**Computed volumes per atom, crystals of space group Cmmm that contain hydrogen**

Given: the volumes per atom of 16 crystals of space group Cmmm that contain hydrogen, as calculated with PBE in VASP 6.6.1. The formula alone fixes the mean atomic mass, so it is not a result of the calculations.

```
crystal	volume per atom (Å³)	mean atomic mass (u)
AlB2H2	7.53	10
GaH3	9.20	18
ZrH4	7.99	19
CsH5	12.76	23
MoH6	8.96	15
Sc3H2	14.59	27
LiTmH4	10.76	30
Mg8Si4H	19.76	24
NaH4	9.34	5
AlH2	8.83	10
Rb2ZrH4	21.84	38
CdH2	19.55	38
TiH4	6.77	10
Sm3H	25.79	113
TaH	11.28	91
Hg6H	24.60	172
```

Crystals with a larger volume per atom mostly have a higher mean atomic mass. Mg8Si4H breaks this tendency: its volume per atom is larger than that of TaH (19.76 Å³ against 11.28 Å³), yet its mean atomic mass is lower (24 u against 91 u). The tendency fails for NaH4 and ZrH4 too. With 9.34 Å³ against 7.99 Å³, the volume per atom of NaH4 is larger, yet its mean atomic mass, 5 u, is lower than the 19 u found for ZrH4. Sm3H has the largest volume per atom in the table, 25.79 Å³. TiH4 has the smallest volume per atom, 6.77 Å³.

With PBE, volumes usually come out slightly too large and densities slightly too low.